This table covers 13 crystals that contain indium. For each, it gives the estimated Vickers hardness, mean nearest-neighbour distance and Poisson's ratio, calculated with PET-OMAD-S in UPET 0.3.1.

```
crystal        structure  estimated Vickers hardness (GPa)  mean nearest-neighbour distance (Å)  Poisson's ratio
AlGa2In2N5          C222                                11                               1.9900            0.299
AlIn5As2N4            Cm                                 6                               2.1471            0.313
AlIn2BAs4             Cm                                 5                               2.3200            0.289
Al3InP4              R3m                                 6                               2.3835            0.291
GaInAsP            P-4m2                                 5                               2.4679            0.282
Al2GaInB2Sb6          C2                                 4                               2.5080            0.294
In3AsP2            I-4m2                                 4                               2.5655            0.295
AlIn4Sb2As3          R3m                                 4                               2.6215            0.297
In6Sb3AsP2          Pmm2                                 3                               2.6735            0.305
Ga2InSb3            P3m1                                 3                               2.6738            0.281
Al2InSb3            P3m1                                 4                               2.6875            0.271
AlGaIn2Sb4           I-4                                 3                               2.6969            0.287
Al2Ga3In5Sb10         Pm                                 3                               2.7059            0.279
```

The mean nearest-neighbour distance ranges from 1.9900 Å for AlGa2In2N5 to 2.7059 Å for Al2Ga3In5Sb10. Estimated Vickers hardness and mean nearest-neighbour distance mostly run in opposite directions. A higher estimated Vickers hardness usually comes with a smaller mean nearest-neighbour distance. An exception is Al2InSb3. Its estimated Vickers hardness of 4 GPa is higher than the 3 GPa of In6Sb3AsP2. Its mean nearest-neighbour distance of 2.6875 Å is larger than the 2.6735 Å of In6Sb3AsP2.